# Computed maximum atomic spin moment and maximum gap near the Fermi level for a set of point defects in crystals that contain oxygen

This section collects the maximum atomic spin moment and maximum gap near the Fermi level of 7 point defects in crystals that contain oxygen. Every value was obtained from r2SCAN calculations carried out in VASP.

```
crystal    crystal structure                             defect  max. spin moment of an atom (μB)  max. gap near the Fermi level (eV)
LiNbO3                   R3c         Ge-doped, cell of 40 atoms                             0.229                                 3.5
Mg2Zr3O8              P6_3mc       Zr vacancy, cell of 25 atoms                             0.676                                 2.4
Al2O3                    R3m         Zn-doped, cell of 35 atoms                             0.115                                 4.8
SiO2                P4_12_12                             25% Fe                             3.274                                 2.6
BiFeO3                   R3c        O vacancy, cell of 39 atoms                             3.958                                 0.8
SbAsO4                     –  Cl-doped, sheet, cell of 24 atoms                             0.262                                 1.5
ScGaCu2O4              P-3m1       Ga vacancy, cell of 31 atoms                             0.237                                 1.8
```

Sorting the crystals by maximum atomic spin moment reveals a general tendency for the maximum gap near the Fermi level to be smaller where the maximum atomic spin moment is larger. Comparing SiO2 with 25% Fe with Cl-doped SbAsO4 shows a departure from the tendency: SiO2 with 25% Fe has the larger maximum atomic spin moment (3.274 μB versus 0.262 μB) but the larger maximum gap near the Fermi level (2.6 eV versus 1.5 eV). The maximum gap near the Fermi level ranges from 0.8 eV for the O vacancy in BiFeO3 to 4.8 eV for Zn-doped Al2O3.